We calculate the longitudinal speed of sound, elastic constant C13 and lattice parameter a of 16 crystals of space group P31m with PET-OMat-S, using UPET 0.3.1, and collect the results in the table below.

```
crystal        longitudinal speed of sound (km/s)  C13 (GPa)  a (Å)
Hg3SeS2                                      3.00      31.09  7.460
Zn3Hg3TeSe3S2                                3.42      29.10  7.300
Zn3Cd3TeSe3S2                                3.88      30.98  7.273
Zn6Te3SeS2                                   4.03      28.38  7.187
ZnCd5SeS5                                    4.09      36.27  7.223
Al3GaB2Sb6                                   4.55      29.37  7.205
MgCd3Co2O6                                   5.03      80.74  5.966
ScIn5N6                                      5.61      79.94  6.186
Al3Ga3As2PN3                                 5.94      53.18  6.223
Ga6AsN5                                      6.52      62.42  5.817
Al2GaIn3N6                                   6.61      79.06  5.816
Ta2WMo3C3N3                                  6.72     201.77  5.103
Sc3Al2InN6                                   7.52     111.64  5.920
ScAl2Ga3N6                                   7.97      94.67  5.626
Sc5AlN6                                      8.46      95.91  6.332
Si5PbC6                                      8.78      44.66  5.533
```

- The table shows a tendency for elastic constant C13 and longitudinal speed of sound to rise together.
- Compare MgCd3Co2O6 with Si5PbC6: MgCd3Co2O6 has the higher elastic constant C13, 80.74 GPa against 44.66 GPa, while its longitudinal speed of sound of 5.03 km/s is lower than the 8.78 km/s of Si5PbC6.
- We see the same break for Hg3SeS2 compared with Zn6Te3SeS2. The elastic constant C13 of Hg3SeS2 is higher, at 31.09 GPa against 28.38 GPa for Zn6Te3SeS2, while its longitudinal speed of sound is lower, at 3.00 km/s against 4.03 km/s.
- For elastic constant C13, the values run between 28.38 GPa for Zn6Te3SeS2 and 201.77 GPa for Ta2WMo3C3N3.